For this exercise I calculated the minimum direct gap and effective hole mass of 7 crystals that contain sulfur with PBEsol, running VASP, and collected the results in the table below. The crystal structures come from an earlier relaxation with PBE. The mean atomic mass in the table is not a result of the calculations. It follows from the formula alone.

```
crystal	minimum direct gap (eV)	hole mass (mₑ)	mean atomic mass (u)
ZnS (P6_3mc)	1.90	0.38	49
CdZnS2 (P3m1)	1.18	0.37	60
Zr3HfS8 (I-42m)	1.07	0.45	59
InHgAsS3 (Cc)	0.91	0.57	81
HgPbS2 (P3m1)	0.72	0.70	118
BiSbTe2S (C2/m)	0.39	0.42	124
Cd3TeSeS (Imm2)	0.32	0.12	96
```

Of all entries, ZnS has the largest minimum direct gap, at 1.90 eV, and Cd3TeSeS the smallest, at 0.32 eV. On the whole, mean atomic mass falls as minimum direct gap rises in this table, though not in every case. There are exceptions, such as CdZnS2 and Zr3HfS8: CdZnS2 has the larger minimum direct gap (1.18 eV against 1.07 eV), yet its mean atomic mass is higher (60 u against 59 u).